### Comparison of mean nearest-neighbour distance and electronic permittivity across crystals with the rock-salt structure

The table below lists the mean nearest-neighbour distance and electronic permittivity of 9 crystals with the rock-salt structure, all calculated with PBE in the unnamed plane-wave code.

```
crystal  mean nearest-neighbour distance (Å)  electronic relative permittivity
NaF                                     2.35                              1.86
LiF                                     2.03                              2.05
CsCl                                    3.54                              2.36
LiBr                                    2.76                              3.41
AgCl                                    2.81                              4.99
SrSe                                    3.15                              5.17
AlN                                     2.04                              5.19
MgS                                     2.61                              5.41
AgBr                                    2.92                              5.92
```

- The electronic permittivity ranges from 1.86 for NaF up to 5.92 for AgBr.
- The table shows no clear relationship between the electronic permittivity and the mean nearest-neighbour distance.
- SrSe and AlN have almost the same electronic permittivity (5.17 and 5.19), but their mean nearest-neighbour distance differs clearly: 3.15 Å against 2.04 Å.